## Computed substitution energy, maximum atomic spin moment and gap between filled and empty levels of oxygen-doped crystals

For 10 oxygen-doped crystals, we calculated the substitution energy, maximum atomic spin moment and gap between filled and empty levels with PBEsol in VASP, and the results are collected below.

| crystal | crystal structure | defect | substitution energy (eV) | max. spin moment of an atom (μB) | gap between filled and empty levels (eV) |
|---|---|---|---|---|---|
| NiF2 | rutile | O-doped, −0.8% biaxial strain in the (001) plane, cell of 24 atoms | 1.60 | 1.7 | 0.2 |
| Cs2TiCl6 | Fm-3m | O-doped, cell of 36 atoms | 1.13 | 0.2 | 0.0 |
| B3PC6N2 | P1 | O-doped, cell of 48 atoms | 0.17 | 0.3 | 0.2 |
| NaLiAsPN4 | I-4 | O-doped, cell of 32 atoms | -1.73 | 0.2 | 0.4 |
| AlF3 | R-3c | O-doped, cell of 32 atoms | 3.85 | 0.7 | 0.7 |
| PbClF | Pmmn | O-doped, −2% biaxial strain in the (100) plane, cell of 24 atoms | 3.31 | 0.3 | 0.0 |
| BaSrI2F2 | P2_1/m | O-doped, cell of 24 atoms | 3.84 | 0.5 | 1.0 |
| LiF | wurtzite | O-doped, cell of 36 atoms | 4.48 | 0.7 | 0.7 |
| Cs2BrCl | P4/mmm | O-doped, cell of 32 atoms | 3.12 | 0.7 | 0.9 |
| ScAlN2 | P3m1 | O-doped, cell of 36 atoms | -2.10 | 0.1 | 0.0 |

A higher substitution energy tends to go with a larger maximum atomic spin moment, although not in every case. This does not hold for O-doped BaSrI2F2 and O-doped NiF2. The substitution energy of O-doped BaSrI2F2 is higher (3.84 eV against 1.60 eV), but its maximum atomic spin moment of 0.5 μB is smaller than the 1.7 μB of O-doped NiF2. The mean maximum atomic spin moment is 0.2 μB for the 3 crystals that contain nitrogen and 0.7 μB for all the others. For the defect energies, the defects are neutral and the pure elements serve as the source and sink of atoms.